Computed values of minimum direct gap and ionisation energy in films with (010) faces

Each row of the table is one of 9 films with (010) faces. The columns hold minimum direct gap and ionisation energy. These were obtained from calculations with PBE0@PBE in GPAW. Structure relaxation was done in a separate step with PBE.

```
crystal	crystal structure	film	minimum direct gap (eV)	ionisation energy (eV)
BaGa2As2(010)	P2_1/c	20.2 Å	1.9	4.85
MgZnCd2Te4(010)	Cm	6.9 Å	3.1	6.23
LiInSe2(010)	Pna2_1	8.6 Å	3.4	7.06
Na2Bi2TeS3(010)	Cm	4.2 Å	3.5	5.82
Cd4SeS3(010)	Cm	4.2 Å	3.9	7.12
HfSnO4(010)	P2_1/m	3.5 Å	5.3	9.43
TaAlO4(010)	Pbcn	11.4 Å	6.0	8.66
YNbO4(010)	C2/c	16.6 Å	6.2	8.75
SrMgF4(010)	Cmc2_1	14.7 Å	9.2	10.16
```

In this table, a larger minimum direct gap tends to go with a higher ionisation energy. The tendency has exceptions. Na2Bi2TeS3(010) and MgZnCd2Te4(010) are an example of an exception. Although the minimum direct gap of Na2Bi2TeS3(010) is larger, at 3.5 eV against 3.1 eV, its ionisation energy is lower, at 5.82 eV against 6.23 eV. The minimum direct gap ranges from 1.9 eV for BaGa2As2(010) to 9.2 eV for SrMgF4(010).